# Maximum zone-centre phonon frequency without LO shift, minimum optical phonon frequency, density and lattice parameter a of crystals with the spinel structure that contain oxygen

The table lists the maximum zone-centre phonon frequency without LO shift, minimum optical phonon frequency, density and lattice parameter a of 18 crystals with the spinel structure that contain oxygen, all calculated with PET-OMat-S in UPET.

| crystal | max. phonon at Γ, no LO shift (cm⁻¹) | min. optical phonon at Γ (cm⁻¹) | density (g/cm³) | a (Å) |
|---|---|---|---|---|
| Mg2GeO4 | 716.91 | 197 | 4.231 | 8.347 |
| Al2NiO4 | 741.38 | 188 | 4.305 | 8.169 |
| Al2CoO4 | 744.18 | 181 | 4.295 | 8.179 |
| TiNi2O4 | 740.82 | 153 | 5.114 | 8.413 |
| ZrFe2O4 | 711.41 | 132 | 5.044 | 8.892 |
| MnGa2O4 | 661.65 | 127 | 5.415 | 8.590 |
| CrGa2O4 | 645.44 | 126 | 5.341 | 8.597 |
| HfFe2O4 | 736.42 | 122 | 6.756 | 8.864 |
| In2CdO4 | 562.79 | 82 | 6.633 | 9.334 |
| MgIn2O4 | 561.31 | 81 | 5.687 | 9.056 |
| MnIn2O4 | 551.96 | 80 | 5.994 | 9.176 |
| ZnIn2O4 | 554.33 | 76 | 6.429 | 9.053 |
| In2NiO4 | 557.02 | 75 | 6.312 | 9.051 |
| K2WO4 | 869.17 | 67 | 4.144 | 10.148 |
| AlCd2O4 | 619.88 | 65 | 5.822 | 8.965 |
| Pt2SiO4 | 738.58 | 55 | 9.646 | 8.725 |
| Rb2WO4 | 868.08 | 39 | 4.753 | 10.538 |
| SiSn2O4 | 763.83 | -123 | 5.482 | 9.277 |

- Crystals with a larger lattice parameter a tend to have a lower minimum optical phonon frequency.
- One exception is In2CdO4, which has a larger lattice parameter a than Pt2SiO4 (9.334 Å against 8.725 Å) but a higher minimum optical phonon frequency (82 cm⁻¹ against 55 cm⁻¹).
- The same departure appears when MnIn2O4 is set against AlCd2O4, since MnIn2O4 has the larger lattice parameter a of the two (9.176 Å versus 8.965 Å) while its minimum optical phonon frequency is higher, at 80 cm⁻¹ as opposed to 65 cm⁻¹.
- Among these crystals, Al2NiO4 has the smallest lattice parameter a, 8.169 Å, and Rb2WO4 the largest, 10.538 Å.
- Averaged over the 3 crystals that contain aluminium, the lattice parameter a comes to 8.438 Å. For the remaining crystals the mean is 9.071 Å.
- In2CdO4 and SiSn2O4 have nearly the same lattice parameter a, 9.334 Å and 9.277 Å, but clearly different minimum optical phonon frequencies, 82 cm⁻¹ and -123 cm⁻¹.

When reading the phonon frequencies below, treat each negative number as an imaginary frequency. Its presence means that the structure is not stable in this form.